The table lists effective electron mass, effective hole mass and minimum direct gap for 7 crystals that contain magnesium, calculated with r2SCAN in VASP. Mean atomic mass is not a calculated result. It follows from the formula.

| crystal | structure | electron mass (mₑ) | mean atomic mass (u) | hole mass (mₑ) | minimum direct gap (eV) |
|---|---|---|---|---|---|
| MgIn4HgS8 | F-43m | 0.12 | 67.19 | 1.2 | 1.53 |
| MgZnSiO4 | Imma | 0.36 | 25.97 | 1.1 | 3.95 |
| Mg3Te2Se | Imm2 | 0.21 | 67.85 | 0.8 | 2.82 |
| MgZn2CdS4 | P3m1 | 0.21 | 49.46 | 0.6 | 2.19 |
| MgBe3Te4 | P-43m | 0.42 | 70.22 | 0.4 | 2.52 |
| MgCd7Se8 | P3m1 | 0.11 | 90.18 | 0.3 | 1.22 |
| Mg2Hg3Te4Se | Imm2 | 0.07 | 123.98 | 0.1 | 0.51 |

The largest effective hole mass in the table belongs to MgIn4HgS8 (1.2 mₑ), the smallest to Mg2Hg3Te4Se (0.1 mₑ). A higher mean atomic mass generally goes with a smaller effective hole mass, though not in every case. An exception: MgIn4HgS8 has a higher mean atomic mass than MgZnSiO4 (67.19 u, 25.97 u), while its effective hole mass of 1.2 mₑ is larger than the 1.1 mₑ of MgZnSiO4. Averaged over the 3 crystals that contain selenium, effective hole mass is 0.4 mₑ. Over the remaining crystals it is 0.8 mₑ.